**C-axis Drude plasma energy, c-axis product of resistivity and mean free path, elastic constant C33 and longitudinal speed of sound across a set of crystals that contain niobium**

The table below lists the c-axis Drude plasma energy, c-axis product of resistivity and mean free path, elastic constant C33 and longitudinal speed of sound of 9 crystals that contain niobium. All values were calculated with r2SCAN in the unnamed code.

| crystal | structure | c-axis Drude plasma energy (eV) | c-axis product of resistivity and mean free path (×10⁻¹⁶ Ω m²) | C33 (GPa) | longitudinal speed of sound (km/s) |
|---|---|---|---|---|---|
| ZrNbMoC2 | R3m | 3.86 | 19.26 | 429 | 7.263 |
| Ta2NbC3 | P-3m1 | 7.49 | 7.96 | 578 | 7.190 |
| NbMo2 | I4/mmm | 6.74 | 9.77 | 413 | 6.245 |
| TaNbN | P3m1 | 6.86 | 8.09 | 421 | 5.994 |
| TaNb2Ru3 | P4/mmm | 4.91 | 8.37 | 322 | 5.327 |
| NbW3 | P4/mmm | 7.10 | 9.54 | 489 | 5.238 |
| TaNbMo | P3m1 | 7.09 | 6.47 | 241 | 4.911 |
| TaNb2 | I4/mmm | 7.61 | 5.45 | 269 | 4.635 |
| TaNbGe | P3m1 | 4.29 | 17.98 | 273 | 4.480 |

Of the crystals in the table, ZrNbMoC2 has the highest longitudinal speed of sound, at 7.263 km/s, and TaNbGe has the lowest longitudinal speed of sound, at 4.480 km/s. The longitudinal speed of sound and the elastic constant C33 seem to follow each other: in most cases, a crystal with a higher longitudinal speed of sound also has a higher elastic constant C33. NbMo2 and NbW3 go against this tendency. NbMo2 has the higher longitudinal speed of sound of the two (6.245 km/s against 5.238 km/s), but its elastic constant C33 (413 GPa) is lower than that of NbW3 (489 GPa). With 7.263 km/s and 7.190 km/s, ZrNbMoC2 and Ta2NbC3 are very close in longitudinal speed of sound. Their elastic constant C33, however, is 429 GPa for ZrNbMoC2 and 578 GPa for Ta2NbC3.